Calculated elastic constant C11, elastic constant C12 and volume per atom of crystals that contain germanium

Calculated values of elastic constant C11, elastic constant C12 and volume per atom are reported here for 8 crystals that contain germanium. All calculations used PET-MAD-S 1.6 as implemented in UPET.

| crystal | structure | C11 (GPa) | C12 (GPa) | volume per atom (Å³) |
|---|---|---|---|---|
| ZnGeSn2P4 | I-4 | 94.51 | 44.43 | 23.29 |
| Si4GeC5 | I-4 | 391.66 | 84.54 | 10.66 |
| TiWGeC | R3m | 271.69 | 111.64 | 13.36 |
| TaPdGe | P4/nmm | 167.33 | 155.74 | 16.70 |
| NbW2Si5Ge | I4mm | 322.15 | 105.01 | 13.95 |
| ZrHfGeN | R3m | 257.43 | 112.73 | 15.57 |
| SiGe4Sn | P3m1 | 108.71 | 39.07 | 24.39 |
| Si3Ge9Sn4 | P3m1 | 98.11 | 37.12 | 25.32 |

The data show a tendency for elastic constant C11 to decrease as volume per atom increases: entries with a larger volume per atom mostly have a lower elastic constant C11. The tendency does not hold for NbW2Si5Ge compared with TiWGeC. With volume per atom values of 13.95 Å³ and 13.36 Å³, their elastic constants C11 are 322.15 GPa and 271.69 GPa, so the elastic constant C11 of NbW2Si5Ge is higher.